The following table holds results for 11 crystals of two elements, namely their density and volume per atom. These were computed with PBE+D3 in VASP 6.6.1. The mean atomic mass in the table is not a result of the calculations. It follows directly from the chemical formula.

| crystal | density (g/cm³) | volume per atom (Å³) | mean atomic mass (u) |
|---|---|---|---|
| PbTe (rock salt) | 8.0 | 34.5 | 167.40 |
| In2Au (antifluorite) | 9.8 | 24.1 | 142.20 |
| HgS (zinc blende) | 7.5 | 25.8 | 116.33 |
| TmS (rock salt) | 8.0 | 21.0 | 100.50 |
| HfC (rock salt) | 12.8 | 12.3 | 95.25 |
| MoSe2 (P6_3/mmc) | 6.9 | 20.4 | 84.63 |
| TaS2 (CdI2 type) | 7.0 | 19.3 | 81.69 |
| ZnS (wurtzite) | 4.1 | 19.5 | 48.72 |
| CoO (WC type) | 6.7 | 9.2 | 37.47 |
| AlCl (rock salt) | 1.7 | 29.9 | 31.22 |
| BN (R3m) | 2.2 | 9.2 | 12.41 |

In this table, a higher density mostly goes along with a higher mean atomic mass. PbTe and HfC are one counterexample. The density of HfC (12.8 g/cm³) is higher than that of PbTe (8.0 g/cm³), but the mean atomic mass of HfC (95.25 u) is lower than that of PbTe (167.40 u). Density depends on the mean atomic mass and the volume per atom, and for PbTe the second of these decides the outcome. Each atom occupies 34.5 Å³, compared with 12.3 Å³ in HfC, which makes PbTe the less dense crystal despite its heavier atoms.